The bulk modulus and minimum optical phonon frequency of 14 crystals that contain silicon were calculated with CHGNet 0.3.0 by means of the chgnet package. The values are reported in the table below.

| crystal | bulk modulus (GPa) | min. optical phonon at Γ (cm⁻¹) |
|---|---|---|
| WSi3Pb3O12 (R3) | 44 | 34 |
| Si5Ge3 (Amm2) | 64 | 49 |
| CsRbSiF6 (F-43m) | 15 | 53 |
| CoSi2 (fluorite) | 163 | 57 |
| FeSi (P2_13) | 98 | 70 |
| Hf2WSiO8 (P2) | 196 | 79 |
| Hf2SiPbO8 (P2) | 204 | 79 |
| HfWSi2O8 (Pm) | 217 | 81 |
| WSiO4 (P-42_1m) | 224 | 104 |
| Ni3Si (Cu3Au type) | 217 | 112 |
| SnSiO4 (Cmmm) | 213 | 118 |
| Si3N4 (P6_3/m) | 192 | 139 |
| SiO2 (rutile) | 209 | 193 |
| SiO2 (P4_2/mnm) | 208 | 203 |

At one end of the range lies SiO2 (P4_2/mnm), with a minimum optical phonon frequency of 203 cm⁻¹, and at the other end lies WSi3Pb3O12, with a minimum optical phonon frequency of 34 cm⁻¹. Crystals with a higher bulk modulus tend to have a higher minimum optical phonon frequency as well.

Comparison of WSiO4 with SiO2 (P4_2/mnm) shows a departure from this pattern. The bulk modulus of WSiO4 is higher (224 GPa compared with 208 GPa), whereas its minimum optical phonon frequency is lower (104 cm⁻¹ compared with 203 cm⁻¹). A nearly equal bulk modulus is found for SnSiO4 (213 GPa) and SiO2 (rutile) (209 GPa), whereas the minimum optical phonon frequency is 118 cm⁻¹ for the former and 193 cm⁻¹ for the latter.